**Results for crystals that contain oxygen: Poisson's ratio and maximum zone-centre phonon frequency without LO shift**

The table lists Poisson's ratio and maximum zone-centre phonon frequency without LO shift for 18 crystals that contain oxygen. I calculated every value with SevenNet-l3i5, running SevenNet.

\begin{tabular}{lrr}
\hline
crystal & Poisson's ratio & max. phonon at Γ, no LO shift (cm⁻¹) \\
\hline
MoTeO6 (P4mm) & 0.2185 & 834 \\
ZnGe2O5 (Cmcm) & 0.3372 & 802 \\
Sr2CaHf3O9 (P4/mmm) & 0.2671 & 781 \\
K2NbBiO6 (Fm-3m) & 0.2312 & 772 \\
Al2GaInO6 (Cm) & 0.3034 & 763 \\
MgPtO2 (R-3m) & 0.3438 & 739 \\
Ba2ZrRuO6 (Fm-3m) & 0.2862 & 739 \\
CaHf2O5 (Cmcm) & 0.3336 & 706 \\
HfGeO4 (I-4m2) & 0.3505 & 699 \\
ZrNiO3 (R3c) & 0.3284 & 694 \\
BaHf2SnO6 (Pmm2) & 0.3561 & 666 \\
Mg2Pt3O8 (R-3m) & 0.3775 & 626 \\
Zr3NbO8 (Pmmm) & 0.3556 & 619 \\
MgTiO3 (cubic perovskite) & 0.3047 & 614 \\
CaZrO3 (P4mm) & 0.4095 & 603 \\
CaZn3O4 (Amm2) & 0.3962 & 557 \\
ZnCuO2 (P-4m2) & 0.4305 & 439 \\
La3InO (Pm-3m) & 0.3730 & 261 \\
\hline
\end{tabular}

Of all the crystals here, ZnCuO2 has the highest Poisson's ratio (0.4305) and MoTeO6 the lowest (0.2185). Where the Poisson's ratio is higher, the maximum zone-centre phonon frequency without LO shift tends to be lower. Against this, HfGeO4 has a higher Poisson's ratio than MgTiO3 (0.3505 against 0.3047), while its maximum zone-centre phonon frequency without LO shift is higher: 699 cm⁻¹ against 614 cm⁻¹. Take Mg2Pt3O8 and La3InO. Their Poisson's ratio is almost equal (0.3775 against 0.3730), while their maximum zone-centre phonon frequency without LO shift differs clearly (626 cm⁻¹ against 261 cm⁻¹).